Crystals of space group P4/mbm: computed formation energy, volume per atom and maximum atomic spin moment

Below are the formation energy, volume per atom and maximum atomic spin moment of 14 crystals of space group P4/mbm. These were computed, not measured. We used PBE+U as run in VASP. No calculation was needed for the mean atomic mass. The formula fixed it.

<table>
<tr><th>crystal</th><th>formation energy (eV/atom)</th><th>mean atomic mass (u)</th><th>volume per atom (Å³)</th><th>max. spin moment of an atom (μB)</th></tr>
<tr><td>Eu2Au2Pb</td><td>-0.69</td><td>181.01</td><td>28.34</td><td>6.75</td></tr>
<tr><td>Gd2InAg2</td><td>-0.36</td><td>129.01</td><td>25.04</td><td>7.01</td></tr>
<tr><td>Cs2RbMnF5</td><td>-2.83</td><td>55.69</td><td>24.04</td><td>4.61</td></tr>
<tr><td>Gd2InGe2</td><td>-0.69</td><td>114.92</td><td>23.84</td><td>6.95</td></tr>
<tr><td>Eu2TlNi2</td><td>-0.13</td><td>125.14</td><td>23.24</td><td>6.74</td></tr>
<tr><td>Cs3CrF7</td><td>-2.97</td><td>53.06</td><td>21.30</td><td>2.00</td></tr>
<tr><td>Cs2KMnF7</td><td>-2.89</td><td>44.80</td><td>20.15</td><td>2.97</td></tr>
<tr><td>K3MnF5</td><td>-2.86</td><td>29.69</td><td>18.66</td><td>4.61</td></tr>
<tr><td>Rb2KMnF7</td><td>-2.90</td><td>36.18</td><td>17.97</td><td>2.97</td></tr>
<tr><td>K3CrF7</td><td>-2.96</td><td>27.48</td><td>16.66</td><td>2.00</td></tr>
<tr><td>Li4GdCd2Cu5</td><td>-0.08</td><td>60.63</td><td>16.04</td><td>7.09</td></tr>
<tr><td>Eu2Ni4PtB3</td><td>-0.20</td><td>76.62</td><td>15.41</td><td>6.68</td></tr>
<tr><td>Gd2FeRh5C2</td><td>-0.16</td><td>90.89</td><td>14.29</td><td>6.91</td></tr>
<tr><td>CrHgO3</td><td>-1.32</td><td>60.12</td><td>11.59</td><td>2.65</td></tr>
</table>

The mean maximum atomic spin moment was 2.22 μB for the 3 crystals that contain chromium. It was 5.75 μB for all other crystals. A higher formation energy generally went with a larger maximum atomic spin moment. This was a tendency, not a strict rule. The tendency failed for Eu2TlNi2 and Gd2InAg2. Eu2TlNi2 had a higher formation energy (-0.13 eV/atom against -0.36 eV/atom). But its maximum atomic spin moment of 6.74 μB was smaller than the 7.01 μB of Gd2InAg2.